Table of density and volume per atom for crystals of two elements

Density and volume per atom of 9 crystals of two elements, from LDA calculations in VASP.

```
crystal    structure  density (g/cm³)  volume per atom (Å³)
HfZn2    cubic Laves            11.23                 15.24
La3Te4         I-43d             7.29                 30.15
Li5Os3         Im-3m            10.85                 11.58
CdPd3     Cu3Au type            11.92                 15.03
ZnS           P6_3mc             4.34                 18.62
ZrCl4           P2/c             3.07                 25.20
ScZn       CsCl type             5.28                 17.34
YSi             Cmcm             4.72                 20.59
SrBr2          P-6m2             3.67                 37.31
```

Where volume per atom is larger, density is mostly lower. La3Te4 and ZnS go against this. La3Te4 has the larger volume per atom (30.15 Å³ against 18.62 Å³) but a higher density (7.29 g/cm³ against 4.34 g/cm³). The mean atomic mass explains the higher density of La3Te4 relative to ZnS: 132.4 u versus 48.7 u, enough to outweigh its larger volume per atom. Volume per atom is largest for SrBr2 (37.31 Å³) and smallest for Li5Os3 (11.58 Å³).